The densities of states near the Fermi level in the following table are calculated values. They were obtained with PBEsol in FLEUR MaX-R8.1 for 9 crystals of space group R-3m. For the structure relaxation, PBE was used, which is not the method behind the values shown here. The column with the mean atomic mass was not calculated in the simulations but taken from the formula of each crystal.

| crystal | mean atomic mass (u) | DOS within 0.2 eV of the Fermi level (states/eV per atom) |
|---|---|---|
| Ti4VC5 | 30.2 | 0.262 |
| V5C2N3 | 32.1 | 0.738 |
| Nb5C2N3 | 53.1 | 0.444 |
| Ni4CuAgSn2 | 80.5 | 0.564 |
| CaLi4CdSn2 | 52.2 | 0.275 |
| Ta5C2N3 | 97.1 | 0.387 |
| Sb | 121.8 | 0.064 |
| GdYP2 | 77.0 | 0.110 |
| LiAu4 | 159.0 | 0.283 |

The density of states near the Fermi level does not follow the mean atomic mass in any clear way here. Look at the series V5C2N3 0.738 states/eV per atom, Nb5C2N3 0.444 states/eV per atom, Ta5C2N3 0.387 states/eV per atom. One element goes down its group from left to right, and the density of states near the Fermi level decreases every time.